**Results for point defects in crystals that contain chlorine: maximum atomic spin moment and maximum gap near the Fermi level**

This table covers 7 point defects in crystals that contain chlorine. For each of them it gives the maximum atomic spin moment and maximum gap near the Fermi level. The values come from HSE06 calculations run in VASP 6.6.1. Before these calculations, all structures were relaxed with PBEsol.

```
crystal   crystal structure                                                                    defect  max. spin moment of an atom (μB)  max. gap near the Fermi level (eV)
K2BrCl               P4/mmm                                              Cl vacancy, cell of 31 atoms                               0.0                               4.603
Li4BrCl3               C2/m  Br interstitial, +3% biaxial strain in the (001) plane, cell of 33 atoms                               0.4                               4.312
Cs2BrCl              P4/mmm                            25% S, +1.2% biaxial strain in the (001) plane                               0.5                               4.210
Cs2MnCl4             I4/mmm                                                Cu-doped, cell of 28 atoms                               4.5                               3.466
PbCl2                     –                                                           7.14% Te, sheet                               0.4                               2.373
Cs2PtCl6              Fm-3m                                              Pt vacancy, cell of 35 atoms                               0.6                               2.367
RbNiCl3            P6_3/mmc                                                Cr-doped, cell of 30 atoms                               3.6                               1.956
```

The maximum atomic spin moment ranges from 0.0 μB for the Cl vacancy in K2BrCl to 4.5 μB for Cu-doped Cs2MnCl4. Where the maximum atomic spin moment is larger, the maximum gap near the Fermi level is mostly smaller.

Cu-doped Cs2MnCl4 and the Pt vacancy in Cs2PtCl6 go against this tendency. Cu-doped Cs2MnCl4 has the larger maximum atomic spin moment, 4.5 μB against 0.6 μB. Yet its maximum gap near the Fermi level is larger, 3.466 eV against 2.367 eV. Split the table into the 3 crystals that contain bromine and the others. The mean maximum atomic spin moment is 0.3 μB in the first group. It is 2.3 μB in the second.